## Poisson's ratio, elastic constant C33 and volume per atom of crystals of space group P4/mmm

UPET calculations with PET-OMat-S supplied the Poisson's ratio, elastic constant C33 and volume per atom of the 21 crystals of space group P4/mmm tabulated below.

| crystal | Poisson's ratio | C33 (GPa) | volume per atom (Å³) |
|---|---|---|---|
| RhW | 0.283 | 466 | 14.95 |
| Nb3AlCu2 | 0.348 | 199 | 15.72 |
| Ti2AlRu | 0.357 | 165 | 15.36 |
| InCu2Au | 0.375 | 115 | 15.80 |
| Ti2TaRu3 | 0.320 | 339 | 15.06 |
| NiMo | 0.327 | 275 | 13.12 |
| CoNiSn2 | 0.463 | 124 | 15.96 |
| MnGa2Cu | 0.317 | 144 | 13.53 |
| Ta2CoCu | 0.401 | 256 | 14.63 |
| In4NiPd | 0.340 | 107 | 21.35 |
| TiAgIr2 | 0.293 | 304 | 15.20 |
| Ti2CuMo | 0.378 | 206 | 15.27 |
| CsSnBrCl2 | 0.310 | 44 | 37.55 |
| Al4CoNiIr2 | 0.369 | 277 | 12.94 |
| Cs2LuAuI6 | 0.355 | 8 | 46.89 |
| PrAlSO2 | 0.271 | 255 | 14.11 |
| Li5MgP | 0.278 | 24 | 18.48 |
| MnAl2Ni3 | 0.348 | 181 | 12.09 |
| InFe2Co | 0.325 | 195 | 13.64 |
| MnCrTe2 | 0.278 | 120 | 23.64 |
| ZrCoSi2 | 0.322 | 219 | 14.30 |

Cs2LuAuI6 shows the largest volume per atom in the table (46.89 Å³), while MnAl2Ni3 shows the smallest (12.09 Å³). Crystals with a larger volume per atom tend to have a lower elastic constant C33. Against the trend, Ti2TaRu3 combines a larger volume per atom than MnAl2Ni3 (15.06 Å³ versus 12.09 Å³) with a higher elastic constant C33 (339 GPa versus 181 GPa).